The numbers below are calculated, not measured. They give maximum shift of a host atom and outward shift of the neighbours for 8 point defects in crystals that contain sulfur, from SevenNet-l3i5 runs in SevenNet.

```
crystal    crystal structure                                               defect  max. shift of a host atom (Å)  mean outward shift of neighbours (Å)
ZnCd2SeS2               P3m1                         Se vacancy, cell of 23 atoms                           0.59                                 -0.33
ZnS                   P6_3mc           Zn vacancy (site 1 of 3), cell of 35 atoms                           0.10                                 -0.06
Zn2SeS                   R3m  Zn vacancy (next to 3 S and 1 Se), cell of 27 atoms                           0.17                                 -0.04
Co2NiS4               spinel                         Ni vacancy, cell of 27 atoms                           0.03                                  0.01
Al2S3                   R-3c                   S-on-Al antisite, cell of 30 atoms                           0.30                                  0.10
Zn5TeSeS3                R3m     Se-on-S antisite (site 3 of 3), cell of 30 atoms                           0.17                                  0.10
BaS2                    C2/c                         Ba vacancy, cell of 23 atoms                           0.18                                  0.11
GaS                        –            S-on-Ga antisite, sheet, cell of 36 atoms                           0.47                                  0.13
```

The Ni vacancy in Co2NiS4 has the smallest maximum shift of a host atom here, 0.03 Å. At the other end is the Se vacancy in ZnCd2SeS2, with 0.59 Å. In this set, maximum shift of a host atom and outward shift of the neighbours look unrelated.